## Crystals that contain antimony: Young's modulus, elastic constant C33, elastic constant C11 and bulk modulus

Listed below are 9 crystals that contain antimony together with their Young's modulus, elastic constant C33, elastic constant C11 and bulk modulus. All values were calculated with MACE-MPA-0 using MACE 0.3.16.

| crystal | Young's modulus (GPa) | C33 (GPa) | C11 (GPa) | bulk modulus (GPa) |
|---|---|---|---|---|
| Al3Ga2SbAs4 (R3m) | 81 | 126.75 | 117.42 | 68 |
| AlIn4Sb2As3 (R3m) | 53 | 87.76 | 80.87 | 48 |
| Pd4Bi3Sb (P-6m2) | 66 | 120.49 | 112.64 | 85 |
| Al4SbAs2P (R3m) | 87 | 135.58 | 124.69 | 76 |
| Al2GaIn4Sb7 (R3m) | 52 | 83.71 | 75.03 | 44 |
| Y3Sb2S (P-3m1) | 94 | 96.39 | 107.08 | 64 |
| Ga3InSb4 (P3m1) | 61 | 93.61 | 78.69 | 46 |
| Li2TaSbO6 (R-3) | 233 | 247.29 | 255.26 | 136 |
| Fe4Sb2TeSe (P-6m2) | 102 | 137.53 | 113.41 | 73 |

When the crystals are compared by elastic constant C33, those with the higher values are mostly found to have a higher Young's modulus too. This does not hold for every pair. Al3Ga2SbAs4 has a higher elastic constant C33 than Y3Sb2S (126.75 GPa against 96.39 GPa), but a lower Young's modulus (81 GPa against 94 GPa). The Young's modulus of Li2TaSbO6, 233 GPa, is the highest value in the table. At the other end, 52 GPa is obtained for Al2GaIn4Sb7.